**The gap between filled and empty levels, change in volume per atom and distance to the site's neighbours of point defects in crystals that contain oxygen from calculation**

The table below collects the gap between filled and empty levels, change in volume per atom and distance to the site's neighbours of 9 point defects in crystals that contain oxygen, all of which were calculated at the HSE12 level with the unnamed plane-wave code.

```
crystal    crystal structure                      defect  gap between filled and empty levels (eV)  change in volume (%)  mean distance to neighbours (Å)
Ca3SnO                 Pm-3m  Si-doped, cell of 40 atoms                                     0.592                -0.955                             3.36
GaCuO2                Pna2_1  Al-doped, cell of 32 atoms                                     1.693                -0.705                             1.76
LaCuO2                  R-3m                    12.5% Cd                                     0.948                 1.602                             2.13
Zr3TiO8                P-43m  Bi-doped, cell of 48 atoms                                     1.705                 1.890                             2.08
BaGeB2O6                 R-3                    12.5% Al                                     6.466                 2.044                             1.75
Ga2O3                   C2/m   P-doped, cell of 40 atoms                                     2.658                 2.223                             2.15
Ca2Ta2O7               Fd-3m   S-doped, cell of 44 atoms                                     3.673                 2.674                             2.34
ZnO                rock salt  Se-doped, cell of 54 atoms                                     2.588                 3.443                             2.36
Zn2BiSbO6                R-3  Se-doped, cell of 30 atoms                                     4.126                 8.687                             2.61
```

Taken together, the entries show the gap between filled and empty levels growing with the change in volume per atom in most cases, so that a larger change in volume per atom mostly goes with a larger gap between filled and empty levels. One departure from the trend concerns Se-doped ZnO and BaGeB2O6 with 12.5% Al. Although the change in volume per atom of Se-doped ZnO is larger, at 3.443 % compared with 2.044 %, its gap between filled and empty levels is smaller, 2.588 eV against 6.466 eV.